Density of states near the Fermi level and maximum shift of a host atom of point defects in crystals that contain tin

This table covers 8 point defects in crystals that contain tin. For each crystal it gives density of states near the Fermi level and maximum shift of a host atom. The values come from PBE calculations run in GPAW.

| crystal | crystal structure | defect | DOS within 0.4 eV of the Fermi level (states/eV per atom) | max. shift of a host atom (Å) |
|---|---|---|---|---|
| SnGeSiC | R3m | Sn-on-Ge antisite, −2% biaxial strain in the (0001) plane, cell of 28 atoms | 0.10 | 0.1 |
| Si5Ge2SnC4 | P3m1 | Sn-on-Si antisite (site 3 of 5), cell of 36 atoms | 0.20 | 0.3 |
| Ge7Sn | P-43m | Sn vacancy, cell of 31 atoms | 0.26 | 0.4 |
| Si2Ge3Sn | P3m1 | Ge interstitial, cell of 25 atoms | 0.20 | 1.8 |
| Mg2Sn | antifluorite | Sn-on-Mg antisite, cell of 24 atoms | 0.16 | 0.1 |
| GeSn7 | P-43m | Ge interstitial, cell of 33 atoms | 0.24 | 0.1 |
| Ca2SnPCl3 | P4/mmm | Cl vacancy (next to 2 Ca and 2 Sn), cell of 27 atoms | 0.12 | 0.8 |
| Si3GeSnC3 | P3m1 | C vacancy (next to 3 Si and 1 Sn), cell of 31 atoms | 0.20 | 0.4 |

The maximum shift of a host atom does not follow the density of states near the Fermi level in any clear way here.